VASP 6.6.1 calculations with PBE provided the band gap and surface energy of the 14 films that contain lithium in the table.

```json
[
  {"crystal": "Li2NiAuO4(100)", "crystal structure": "I-4m2", "film": "6.5 Å", "band gap (eV)": 0.0, "surface energy (J/m²)": 0.28},
  {"crystal": "LiCuPd2(110)", "crystal structure": "Heusler", "film": "10.6 Å", "band gap (eV)": 0.0, "surface energy (J/m²)": 1.19},
  {"crystal": "Li2SO4(100)", "crystal structure": "P2_1/c", "film": "8.1 Å", "band gap (eV)": 5.8, "surface energy (J/m²)": 0.27},
  {"crystal": "LiCdAs(110)", "crystal structure": "half-Heusler", "film": "4.5 Å", "band gap (eV)": 1.0, "surface energy (J/m²)": 0.43},
  {"crystal": "LiInSe2(010)", "crystal structure": "Pna2_1", "film": "4.3 Å", "band gap (eV)": 2.2, "surface energy (J/m²)": 0.31},
  {"crystal": "LiMg2(0001)", "crystal structure": "P6_3/mmc", "film": "22.7 Å", "band gap (eV)": 0.0, "surface energy (J/m²)": 0.69},
  {"crystal": "Na3Li3Bi2(11-20)", "crystal structure": "P-6m2", "film": "10.4 Å", "band gap (eV)": 0.4, "surface energy (J/m²)": 0.28},
  {"crystal": "Li2MgZnAg4(10-10)", "crystal structure": "R-3m", "film": "3.9 Å", "band gap (eV)": 0.0, "surface energy (J/m²)": 0.80},
  {"crystal": "LiGa2Pd(110)", "crystal structure": "Heusler", "film": "4.4 Å", "band gap (eV)": 0.0, "surface energy (J/m²)": 0.73},
  {"crystal": "Li3GaIn(11-20)", "crystal structure": "R3m", "film": "9.2 Å", "band gap (eV)": 0.0, "surface energy (J/m²)": 0.66},
  {"crystal": "LiHF2(11-20)", "crystal structure": "R-3m", "film": "6.1 Å", "band gap (eV)": 7.5, "surface energy (J/m²)": 0.23},
  {"crystal": "Na2LiSn(10-10)", "crystal structure": "P6_3/mmc", "film": "4.3 Å", "band gap (eV)": 0.0, "surface energy (J/m²)": 0.44},
  {"crystal": "Li2Se(110)", "crystal structure": "antifluorite", "film": "17.0 Å", "band gap (eV)": 3.1, "surface energy (J/m²)": 0.43},
  {"crystal": "Li3AgBrCl3(100)", "crystal structure": "I4mm", "film": "10.3 Å", "band gap (eV)": 2.7, "surface energy (J/m²)": 0.12}
]
```

Where the band gap is larger, the surface energy is mostly lower. Although LiCdAs(110) has a larger band gap than Li2NiAuO4(100) (1.0 eV and 0.0 eV), its surface energy of 0.43 J/m² is higher than the 0.28 J/m² of Li2NiAuO4(100).